# Calculated density, density of states at the Fermi level and volume per atom for crystals of space group P4/mmm that contain oxygen

The table lists 12 crystals of space group P4/mmm that contain oxygen with their density, density of states at the Fermi level and volume per atom, calculated with PBEsol in the unnamed plane-wave code.

```
crystal,density (g/cm³),DOS at the Fermi level (states/eV per atom),volume per atom (Å³)
CdPbO2,9.585,0.097,15.23
SrZr3O6,5.544,0.575,13.70
Mn4Co4CO,7.659,1.050,10.48
Ca2HfVO6,5.528,0.303,12.18
Mg2HfNbO6,5.369,0.241,12.87
HfRu2PbO6,9.852,0.629,11.53
SrHf3O6,8.849,0.536,13.49
VPb2SbO6,8.930,0.250,12.70
TaPb2BiO6,9.969,0.194,15.00
VPb2AsO6,8.938,0.244,11.82
Pb2BiPO6,8.890,0.158,14.02
ZnFeO2,6.526,0.590,9.75
```

- The volume per atom ranges from 9.75 Å³ for ZnFeO2 to 15.23 Å³ for CdPbO2.
- The volume per atom and the density of states at the Fermi level tend to move in opposite directions: a larger volume per atom usually means a lower density of states at the Fermi level.
- SrZr3O6 and VPb2AsO6 go against this tendency: SrZr3O6 has the larger volume per atom (13.70 Å³ against 11.82 Å³), yet its density of states at the Fermi level, 0.575 states/eV per atom, is higher than that of VPb2AsO6, 0.244 states/eV per atom.